### Computed distance to the site's neighbours, density of states near the Fermi level and change in volume per atom of selected point defects in crystals that contain niobium

We computed the distance to the site's neighbours, density of states near the Fermi level and change in volume per atom of 15 point defects in crystals that contain niobium with r2SCAN in VASP. The values are listed below.

| crystal | crystal structure | defect | mean distance to neighbours (Å) | DOS within 0.4 eV of the Fermi level (states/eV per atom) | change in volume (%) |
|---|---|---|---|---|---|
| TaNbSe8 | P422 | 12.5% S | 2.515 | 0.25 | -2.206 |
| Nb3Sn | Pm-3n | 25% Zn | 2.869 | 1.18 | -2.056 |
| NbSiC2 | P6_3mc | N-doped, cell of 32 atoms | 2.002 | 0.42 | -0.609 |
| TiTaNb2C4 | P4mm | W-doped, cell of 32 atoms | 2.202 | 0.33 | -0.599 |
| HfTa4NbC6 | P2/m | O-doped, cell of 24 atoms | 2.364 | 0.27 | 0.357 |
| HfTiNbC3 | P3m1 | 25% Zr | 2.300 | 0.24 | 0.436 |
| Nb3B2 | P4/mbm | O-doped, cell of 30 atoms | 2.148 | 0.32 | 0.474 |
| TaNbSi4 | P2 | 8.33% Al | 2.861 | 0.27 | 1.016 |
| Nb3W3C5 | Cm | 20% B | 2.217 | 0.37 | 1.141 |
| Nb2W2Mo | Cm | 16.7% Zr | 2.839 | 0.63 | 1.291 |
| NbSiAs | P4/nmm | Zr-doped, cell of 24 atoms | 2.743 | 0.23 | 1.373 |
| Nb4N5 | I4/m | P-doped, cell of 36 atoms | 2.416 | 0.24 | 2.345 |
| NbWC2 | P-6m2 | P-doped, cell of 32 atoms | 2.404 | 0.35 | 3.149 |
| Nb | bcc | 12.5% Ba | 2.920 | 1.18 | 6.577 |
| TiNbPb2O6 | Pmm2 | 16.7% N | 2.281 | 0.00 | 6.921 |

We find no clear connection between the distance to the site's neighbours and the density of states near the Fermi level for these crystals. Nb3Sn with 25% Zn and Nb2W2Mo with 16.7% Zr have nearly the same distance to the site's neighbours (2.869 Å and 2.839 Å), but their density of states near the Fermi level differs clearly: 1.18 states/eV per atom for Nb3Sn with 25% Zn and 0.63 states/eV per atom for Nb2W2Mo with 16.7% Zr.